Calculations with HSE06 in the unnamed plane-wave code supply the minimum direct gaps of 13 crystals that contain barium, and the table collects the results. It should be kept in mind that the geometries come from a prior relaxation with r2SCAN. The mean atomic mass given in the table is not a result of the calculations but follows directly from the chemical formula.

```
crystal    structure  minimum direct gap (eV)  mean atomic mass (u)
BaF2           P-62m                      8.4                  58.4
BaTiF6          R-3m                      6.8                  37.4
Ba3As2O8        R-3m                      6.5                  53.1
BaMoO4        I4_1/a                      5.6                  49.5
Ba2TaAlO6      Fm-3m                      5.2                  57.9
Ba2HfO4       I4/mmm                      5.1                  73.9
Ba3Zr2O7      I4/mmm                      4.9                  58.9
Ba2GeO4       I4/mmm                      4.6                  58.8
BaPb3O4         I4mm                      3.2                 102.9
Ba2PbO4       I4/mmm                      3.1                  78.0
Ba3In2O6      I4/mmm                      2.8                  67.1
Ba2ZrPbO6     P4/mmm                      2.2                  66.9
BaZrN2        P4/nmm                      2.1                  64.1
```

Of all the crystals in the table, BaF2 has the largest minimum direct gap, at 8.4 eV, whereas BaZrN2 has the smallest minimum direct gap, at 2.1 eV. On the whole, the mean atomic mass and the minimum direct gap move in opposite directions: where the mean atomic mass is higher, the minimum direct gap is mostly smaller, with some exceptions. Compare BaPb3O4 with BaZrN2: BaPb3O4 has the higher mean atomic mass, 102.9 u against 64.1 u, while its minimum direct gap of 3.2 eV is larger than the 2.1 eV of BaZrN2. Likewise, BaF2 has a higher mean atomic mass than BaMoO4, at 58.4 u compared with 49.5 u, and yet the minimum direct gap of BaF2 (8.4 eV) is larger than that of BaMoO4 (5.6 eV). Among the crystals in the table, 3 contain lead. Their mean minimum direct gap is 2.8 eV, whereas the mean for the others is 5.2 eV. Although BaF2 and Ba3Zr2O7 hardly differ in mean atomic mass (58.4 u and 58.9 u), they are clearly apart in minimum direct gap, the values being 8.4 eV for BaF2 and 4.9 eV for Ba3Zr2O7.